# Calculated transverse speed of sound and elastic constant C44 for crystals that contain thorium

Listed here are the transverse speed of sound and elastic constant C44 of 14 crystals that contain thorium. All values were obtained from PBEsol calculations run in the unnamed plane-wave code.

<table>
<tr><th>crystal</th><th>transverse speed of sound (km/s)</th><th>C44 (GPa)</th></tr>
<tr><td>ThCu2Ge2 (P4/nmm)</td><td>2.35</td><td>74.82</td></tr>
<tr><td>Th2AlH4 (I4/mcm)</td><td>2.71</td><td>66.85</td></tr>
<tr><td>ThRh2 (cubic Laves)</td><td>2.05</td><td>79.87</td></tr>
<tr><td>ThNi2 (cubic Laves)</td><td>1.97</td><td>55.99</td></tr>
<tr><td>Th2AsIO2 (P4mm)</td><td>2.23</td><td>45.20</td></tr>
<tr><td>ThBi2 (P4/nmm)</td><td>1.60</td><td>20.56</td></tr>
<tr><td>ThLaRu6B4 (P6/mmm)</td><td>3.14</td><td>92.97</td></tr>
<tr><td>ThSi2 (I4_1/amd)</td><td>2.59</td><td>51.56</td></tr>
<tr><td>ThAl4C4 (I4/m)</td><td>4.26</td><td>98.15</td></tr>
<tr><td>ThAl8Cu4 (I4/mmm)</td><td>3.08</td><td>54.04</td></tr>
<tr><td>ThAs (CsCl type)</td><td>2.07</td><td>40.15</td></tr>
<tr><td>ThB12 (Fm-3m)</td><td>6.18</td><td>239.20</td></tr>
<tr><td>Th2SbIO2 (P4mm)</td><td>2.38</td><td>66.74</td></tr>
<tr><td>Th2BiN2 (I4/mmm)</td><td>1.99</td><td>25.84</td></tr>
</table>

The highest elastic constant C44 in the table is found for ThB12 (239.20 GPa), and the lowest elastic constant C44 for ThBi2 (20.56 GPa). Where a crystal has a higher transverse speed of sound than another, its elastic constant C44 is in most cases higher as well. Exceptions exist, such as ThSi2 compared with ThRh2. The transverse speed of sound of ThSi2 (2.59 km/s) is higher than that of ThRh2 (2.05 km/s), but its elastic constant C44 (51.56 GPa) is lower than 79.87 GPa.